# The Young's modulus and volume per atom of crystals that contain phosphorus

This table gives the Young's modulus and volume per atom for 8 crystals that contain phosphorus. The values come from calculations with SevenNet-l3i5, done in SevenNet. These calculations do not show whether all of these crystals can be made. Some exist only on paper.

| crystal | structure | Young's modulus (GPa) | volume per atom (Å³) |
|---|---|---|---|
| W3PN2 | P-62c | 314.82 | 11.7 |
| Co2ReWP2 | Pmn2_1 | 170.57 | 12.1 |
| AlGaPN | Pmc2_1 | 89.72 | 15.2 |
| ZnP4 | P2_1/c | 58.04 | 18.6 |
| Al3As2P | Imm2 | 88.19 | 22.5 |
| Ga3In2P5 | R3m | 87.34 | 23.0 |
| Mg3AsP | Pmm2 | 79.22 | 23.2 |
| Ga3InSb2P2 | Fmm2 | 71.87 | 26.4 |

- The Young's modulus of W3PN2 is 314.82 GPa, the highest in the table. The Young's modulus of ZnP4 is 58.04 GPa, the lowest.
- As a tendency, the Young's modulus is lower in crystals whose volume per atom is larger. This does not hold for every pair.
- The tendency fails for Ga3In2P5 and ZnP4. Of the two, Ga3In2P5 has the larger volume per atom, with 23.0 Å³ against 18.6 Å³. But the Young's modulus of Ga3In2P5 is higher: 87.34 GPa against 58.04 GPa.